Below are work function, mean nearest-neighbour distance, density of states near the Fermi level and surface energy of 11 films with (100) faces that contain oxygen. All values come from PBEsol calculations run in the unnamed plane-wave code.

```json
[
  {"crystal": "NbWO4(100)", "crystal structure": "Cmmm", "film": "3.5 Å", "work function (eV)": 5.993, "mean nearest-neighbour distance (Å)": 1.942, "DOS within 0.2 eV of the Fermi level (states/eV per atom)": 0.604, "surface energy (J/m²)": 1.51},
  {"crystal": "Sr2NbRuO6(100)", "crystal structure": "I4/m", "film": "8.4 Å", "work function (eV)": 4.015, "mean nearest-neighbour distance (Å)": 2.042, "DOS within 0.2 eV of the Fermi level (states/eV per atom)": 0.361, "surface energy (J/m²)": 1.41},
  {"crystal": "WSiO4(100)", "crystal structure": "Cmmm", "film": "12.7 Å", "work function (eV)": 5.309, "mean nearest-neighbour distance (Å)": 1.818, "DOS within 0.2 eV of the Fermi level (states/eV per atom)": 0.123, "surface energy (J/m²)": 1.38},
  {"crystal": "TiWO4(100)", "crystal structure": "Pmma", "film": "5.9 Å", "work function (eV)": 3.993, "mean nearest-neighbour distance (Å)": 1.860, "DOS within 0.2 eV of the Fermi level (states/eV per atom)": 0.179, "surface energy (J/m²)": 1.07},
  {"crystal": "Sr2AlO4(100)", "crystal structure": "I4/mmm", "film": "9.4 Å", "work function (eV)": 4.917, "mean nearest-neighbour distance (Å)": 2.067, "DOS within 0.2 eV of the Fermi level (states/eV per atom)": 0.950, "surface energy (J/m²)": 1.05},
  {"crystal": "Sr2Cu3O5(100)", "crystal structure": "Cmmm", "film": "3.9 Å", "work function (eV)": 4.379, "mean nearest-neighbour distance (Å)": 1.978, "DOS within 0.2 eV of the Fermi level (states/eV per atom)": 0.599, "surface energy (J/m²)": 1.05},
  {"crystal": "Sr2FeClO3(100)", "crystal structure": "P4/nmm", "film": "5.8 Å", "work function (eV)": 3.166, "mean nearest-neighbour distance (Å)": 2.211, "DOS within 0.2 eV of the Fermi level (states/eV per atom)": 0.198, "surface energy (J/m²)": 0.90},
  {"crystal": "Sr2FeCuSO3(100)", "crystal structure": "P4/nmm", "film": "3.8 Å", "work function (eV)": 3.768, "mean nearest-neighbour distance (Å)": 2.106, "DOS within 0.2 eV of the Fermi level (states/eV per atom)": 0.278, "surface energy (J/m²)": 0.81},
  {"crystal": "Ba2IrO4(100)", "crystal structure": "I4/mmm", "film": "4.0 Å", "work function (eV)": 2.628, "mean nearest-neighbour distance (Å)": 2.149, "DOS within 0.2 eV of the Fermi level (states/eV per atom)": 0.661, "surface energy (J/m²)": 0.80},
  {"crystal": "VO2(100)", "crystal structure": "Pnma", "film": "4.6 Å", "work function (eV)": 5.451, "mean nearest-neighbour distance (Å)": 1.784, "DOS within 0.2 eV of the Fermi level (states/eV per atom)": 0.399, "surface energy (J/m²)": 0.53},
  {"crystal": "NbVO4(100)", "crystal structure": "Imm2", "film": "5.9 Å", "work function (eV)": 4.173, "mean nearest-neighbour distance (Å)": 1.829, "DOS within 0.2 eV of the Fermi level (states/eV per atom)": 0.368, "surface energy (J/m²)": 0.50}
]
```

As a rule, though not without exceptions, a crystal with a larger work function has a smaller mean nearest-neighbour distance. The comparison between Sr2AlO4(100) and TiWO4(100) breaks the pattern. The work function is 4.917 eV for Sr2AlO4(100) and 3.993 eV for TiWO4(100), but the mean nearest-neighbour distance of Sr2AlO4(100), 2.067 Å, is larger than the 1.860 Å found for TiWO4(100).

WSiO4(100) and NbWO4(100) give one more exception. Although the work function of NbWO4(100) is larger (5.993 eV compared with 5.309 eV), the mean nearest-neighbour distance of NbWO4(100) is larger: 1.942 Å compared with 1.818 Å for WSiO4(100). NbWO4(100) has the largest work function (5.993 eV), Ba2IrO4(100) the smallest (2.628 eV). Mean work function: 5.098 eV for the 3 crystals that contain tungsten, 4.062 eV for the rest.